The table lists the band gaps of 11 crystals of space group C2/m that contain sulfur. The values were calculated with HSE06 in VASP 6.6.1. The calculations used structures relaxed beforehand with PBE+D3(BJ). The mean atomic mass is not a calculated result. It follows from the chemical formula.

| crystal | mean atomic mass (u) | band gap (eV) |
|---|---|---|
| PtSn3S8 | 67 | 1.68 |
| HfSn4S10 | 65 | 1.57 |
| ZrHfS4 | 66 | 1.50 |
| Sb2S3 | 68 | 1.40 |
| As2S3 | 49 | 1.39 |
| WMoS4 | 68 | 1.38 |
| Zr2PtSnS8 | 63 | 1.26 |
| WTeS | 114 | 1.19 |
| SbSeS | 78 | 1.16 |
| Sb2As2Te3S3 | 87 | 0.51 |
| Bi4Te4SeS | 146 | 0.43 |

The table shows a tendency. The larger the band gap, the lower the mean atomic mass, in most cases. Compare PtSn3S8 and As2S3. The band gap is 1.68 eV for PtSn3S8 and 1.39 eV for As2S3. The mean atomic mass is 67 u for PtSn3S8 and 49 u for As2S3. So PtSn3S8 has the larger band gap but the higher mean atomic mass. The 3 crystals that contain tellurium have a mean band gap of 0.71 eV. The others have a mean of 1.42 eV.